**Calculated volume per atom and formation energy for crystals that contain carbon**

Listed below are 12 crystals that contain carbon together with their volume per atom and formation energy. All values were obtained from vdW-DF-cx calculations performed in SIESTA 5.4.2.

```
crystal     structure  volume per atom (Å³)  formation energy (eV/atom)
ZrTa2C3          C2/m                11.564                     −0.8759
Lu2H2C          I-4m2                19.416                     −0.2003
SiC            P6_3mc                10.562                     −0.2457
Ta2VC3            P-6                11.072                     −0.1235
SiSn3C            R3m                23.570                      0.5403
GeSiC2           C2/m                12.217                      0.4884
NbSi3Ge2C2       P3m1                14.725                      0.1479
SnB4C2            R3m                 9.485                      0.7442
TaSi3SnC3         R3m                13.442                      0.1221
La2H2C          I-4m2                25.293                     −0.0929
Ge2Sn3C            Cm                24.871                      0.4610
HfSi3Ge2C2       P3m1                15.191                      0.0670
```

Within the table, the formation energy is highest for SnB4C2, at 0.7442 eV/atom, and lowest for ZrTa2C3, at −0.8759 eV/atom. Within the present data, the volume per atom gives little indication of the formation energy.